Mean nearest-neighbour distance, electron affinity and minimum direct gap of films with (110) faces

Below are 9 films with (110) faces. For each, the table gives mean nearest-neighbour distance, electron affinity and minimum direct gap as calculated with LDA in the unnamed plane-wave code.

```
crystal       crystal structure                     film  mean nearest-neighbour distance (Å)  electron affinity (eV)  minimum direct gap (eV)
Ga2SbAs(110)                  –   9 Å, As at the surface                                2.495                    4.34                    0.663
AlAgTe2(110)              I-42d                   13.2 Å                                2.606                    4.12                    1.548
InSb(110)                     –  14 Å, Sb at the surface                                2.783                    4.18                    0.500
CaF2(110)              fluorite                   15.1 Å                                2.267                    1.07                    5.957
AlN(110)            zinc blende                    9.2 Å                                1.831                    3.21                    2.993
PbTe(110)             rock salt                    4.5 Å                                2.982                    3.87                    1.118
BN(110)             zinc blende                   11.5 Å                                1.516                    4.53                    2.852
Li2SiO3(110)             Cmc2_1                    4.6 Å                                1.655                    2.66                    4.272
MgV2O6(110)                C2/m                   12.7 Å                                1.727                    5.08                    2.536
```

The mean nearest-neighbour distance mostly runs against the minimum direct gap. A larger minimum direct gap tends to mean a smaller mean nearest-neighbour distance. CaF2(110) goes against this: its minimum direct gap is larger than that of BN(110) (5.957 eV against 2.852 eV), yet its mean nearest-neighbour distance is larger (2.267 Å against 1.516 Å). The minimum direct gap of CaF2(110) is 5.957 eV, the largest here. The minimum direct gap of InSb(110) is 0.500 eV, the smallest here.